For 10 crystals of space group Im-3m that contain palladium, the density, formation energy and lattice parameter a were calculated with PBEsol using VASP, and the results are gathered in the following table.

```json
[
  {"crystal": "ZrCu4Pd3", "density (g/cm³)": 10.013, "formation energy (eV/atom)": -0.157, "a (Å)": 6.04},
  {"crystal": "Al7Pd3", "density (g/cm³)": 5.119, "formation energy (eV/atom)": -0.575, "a (Å)": 8.70},
  {"crystal": "Ga7Pd3", "density (g/cm³)": 8.046, "formation energy (eV/atom)": -0.458, "a (Å)": 8.73},
  {"crystal": "Mg7Pd3", "density (g/cm³)": 4.119, "formation energy (eV/atom)": -0.397, "a (Å)": 9.24},
  {"crystal": "Pd3Sn7", "density (g/cm³)": 8.636, "formation energy (eV/atom)": -0.330, "a (Å)": 9.60},
  {"crystal": "Cd7Pd3", "density (g/cm³)": 9.006, "formation energy (eV/atom)": -0.155, "a (Å)": 9.34},
  {"crystal": "LiSc3Pd4", "density (g/cm³)": 7.138, "formation energy (eV/atom)": -0.768, "a (Å)": 6.42},
  {"crystal": "Li3ScPd4", "density (g/cm³)": 7.277, "formation energy (eV/atom)": -0.552, "a (Å)": 6.08},
  {"crystal": "Zr3Cu4Pd", "density (g/cm³)": 8.334, "formation energy (eV/atom)": -0.102, "a (Å)": 6.32},
  {"crystal": "In7Pd3", "density (g/cm³)": 8.879, "formation energy (eV/atom)": -0.407, "a (Å)": 9.44}
]
```

Within this set, Pd3Sn7 has the largest lattice parameter a, at 9.60 Å, whereas ZrCu4Pd3 has the smallest lattice parameter a, at 6.04 Å. No clear relation between the lattice parameter a and the formation energy emerges from these results.